**Calculated change in volume per atom, substitution energy and distance to the site's neighbours for bismuth-doped crystals that contain nitrogen**

This brief covers 9 bismuth-doped crystals that contain nitrogen. The change in volume per atom, substitution energy and distance to the site's neighbours in the table come from my MACE-MPA-0 calculations in MACE.

| crystal | crystal structure | defect | change in volume (%) | substitution energy (eV) | mean distance to neighbours (Å) |
|---|---|---|---|---|---|
| Sr2ZnN2 | I4/mmm | Bi-doped, cell of 25 atoms | -0.63 | 2.48 | 2.80 |
| Ti3NbCN3 | R3m | Bi-doped, cell of 32 atoms | 4.82 | 8.42 | 2.33 |
| HfN | rock salt | Bi-doped, cell of 32 atoms | 2.83 | 7.88 | 2.41 |
| HfTiBN | R3m | Bi-doped, cell of 28 atoms | 2.52 | 5.62 | 2.48 |
| Nb2VCN2 | P-6m2 | Bi-doped, cell of 24 atoms | 6.41 | 5.52 | 2.34 |
| Si3Ge3N8 | Cc | Bi-doped, cell of 28 atoms | 5.03 | 3.73 | 2.15 |
| Zr7HfN8 | C2/m | Bi-doped, cell of 32 atoms | 2.40 | 7.19 | 2.44 |
| ZrTi2N3 | P-3m1 | Bi-doped, cell of 24 atoms | 3.62 | 7.54 | 2.42 |
| SiGe5N8 | R-3m | Bi-doped, cell of 28 atoms | 6.09 | 3.09 | 2.14 |

The largest distance to the site's neighbours in the table belongs to Bi-doped Sr2ZnN2, at 2.80 Å, and the smallest to Bi-doped SiGe5N8, at 2.14 Å. Where the change in volume per atom is larger, the distance to the site's neighbours is usually smaller. Compare Bi-doped Nb2VCN2 with Bi-doped Si3Ge3N8: Bi-doped Nb2VCN2 has the larger change in volume per atom (6.41 % versus 5.03 %), but a distance to the site's neighbours (2.34 Å) that is larger than that of Bi-doped Si3Ge3N8 (2.15 Å).

All defects are neutral. Their energies refer to atoms exchanged with the pure elements.